The table below lists the minimum direct gaps of 6 crystals of space group Immm, calculated with rev-vdW-DF2 in CP2K 2026.2. Before these calculations, the structures were relaxed with PBE. The mean atomic mass is taken from the formula of each crystal, not from the calculations.

```
crystal,minimum direct gap (eV),mean atomic mass (u)
Rb2NiTe2,0.586,96.97
Y2InN3,1.515,55.78
InPS3,1.624,48.39
Sc2InN3,1.629,41.13
Sc4InN5,0.801,36.47
Al2InN3,2.349,35.13
```

Taken as a whole, the table shows a tendency for the minimum direct gap to be smaller in crystals whose mean atomic mass is higher. Not every pair follows the pattern. For InPS3 and Sc4InN5, the mean atomic masses are 48.39 u and 36.47 u, so InPS3 has the higher mean atomic mass, yet the minimum direct gaps are 1.624 eV and 0.801 eV, and the minimum direct gap of InPS3 is the larger one.